**Mean nearest-neighbour distance, density and formation energy computed for crystals of four elements**

The table lists mean nearest-neighbour distance, density and formation energy for 6 crystals of four elements, calculated with vdW-DF-cx in VASP 6.6.1.

```json
[
  {"crystal": "Co3Ni3CuPt (P-4m2)", "mean nearest-neighbour distance (Å)": 2.478, "density (g/cm³)": 11.31, "formation energy (eV/atom)": 0.02},
  {"crystal": "AlGa2InSe4 (P3m1)", "mean nearest-neighbour distance (Å)": 2.512, "density (g/cm³)": 4.83, "formation energy (eV/atom)": -0.55},
  {"crystal": "AlGaTlP3 (P3m1)", "mean nearest-neighbour distance (Å)": 2.400, "density (g/cm³)": 4.84, "formation energy (eV/atom)": -0.20},
  {"crystal": "MnCoIrSi (F-43m)", "mean nearest-neighbour distance (Å)": 2.516, "density (g/cm³)": 11.32, "formation energy (eV/atom)": -0.41},
  {"crystal": "AlIn2BN4 (P3m1)", "mean nearest-neighbour distance (Å)": 1.833, "density (g/cm³)": 5.68, "formation energy (eV/atom)": -0.29},
  {"crystal": "MnCoRuSi (F-43m)", "mean nearest-neighbour distance (Å)": 2.484, "density (g/cm³)": 8.55, "formation energy (eV/atom)": -0.39}
]
```

As a rule, the entries with larger mean nearest-neighbour distances show lower formation energies. Co3Ni3CuPt and AlIn2BN4 go against this: Co3Ni3CuPt has the larger mean nearest-neighbour distance (2.478 Å against 1.833 Å), yet its formation energy is higher, 0.02 eV/atom against -0.29 eV/atom. A pair close in mean nearest-neighbour distance is Co3Ni3CuPt and MnCoRuSi (2.478 Å, 2.484 Å). Their formation energies are 0.02 eV/atom and -0.39 eV/atom.